## Shear modulus and Debye temperature across crystals of three elements

For 10 crystals of three elements we have calculated the shear modulus and Debye temperature with SevenNet-0, and the runs were done in SevenNet 0.13.0. The results are tabulated below. Mean atomic masses are worked out from the formulae alone and are not part of the computed results.

| crystal | structure | shear modulus (GPa) | mean atomic mass (u) | elastic Debye temperature (K) |
|---|---|---|---|---|
| NbSi5C6 | P3m1 | 100.1 | 25.45 | 763 |
| Nb3MoN4 | P-6m2 | 67.0 | 53.84 | 433 |
| W2MoSi6 | Fmmm | 62.4 | 70.24 | 380 |
| Fe2CoPt | Cmmm | 61.7 | 91.43 | 320 |
| Mn2Ni9Pt | Cmmm | 60.0 | 69.43 | 363 |
| NiCu2Ir | Cm | 53.4 | 94.50 | 298 |
| CoRu4Mo3 | C2 | 50.1 | 93.88 | 298 |
| WMo2Si6 | C222 | 38.7 | 60.47 | 324 |
| Ta4S5O5 | P-1 | 14.6 | 68.86 | 202 |
| LiI3O8 | P-4 | 8.8 | 42.97 | 185 |

Shear modulus and Debye temperature broadly go together here: a higher shear modulus usually comes with a higher Debye temperature. It does not hold for NiCu2Ir against WMo2Si6: shear modulus 53.4 GPa against 38.7 GPa, but Debye temperature 298 K against 324 K, so the Debye temperature of NiCu2Ir is lower. Mean Debye temperature: 489 K for the 3 crystals that contain silicon, 300 K for all the others.